## Minimum direct gap and effective electron mass of crystals of space group P2: Calculated Values

Calculated with LDA in GPAW 26.7.0, the minimum direct gap and effective electron mass of 9 crystals of space group P2 are collected in the table below. Structures come from a prior relaxation with PBE.

| crystal | minimum direct gap (eV) | electron mass (mₑ) |
|---|---|---|
| ZrHf2TiO8 | 2.90 | 0.9 |
| Hf2SiPbO8 | 1.95 | 0.7 |
| WSiGeS6 | 0.30 | 0.6 |
| SiGe2PbO8 | 0.80 | 0.2 |
| Hf2SiSnO8 | 3.59 | 1.5 |
| SiGe2SnO8 | 1.75 | 0.2 |
| ZrSiGeS6 | 1.27 | 1.0 |
| HfTa2ZnO8 | 3.58 | 1.4 |
| SnSiO4 | 2.50 | 0.5 |

In most pairs, the crystal with the larger effective electron mass also has the larger minimum direct gap. ZrSiGeS6 and SnSiO4 run against this tendency: ZrSiGeS6 has the larger effective electron mass (1.0 mₑ against 0.5 mₑ), yet its minimum direct gap is smaller, 1.27 eV against 2.50 eV. Likewise, the effective electron mass of WSiGeS6 is larger than that of SiGe2SnO8, 0.6 mₑ against 0.2 mₑ, yet the minimum direct gap of WSiGeS6 is smaller, 0.30 eV against 1.75 eV. The 4 crystals that contain hafnium have a mean effective electron mass of 1.1 mₑ, the others one of 0.5 mₑ.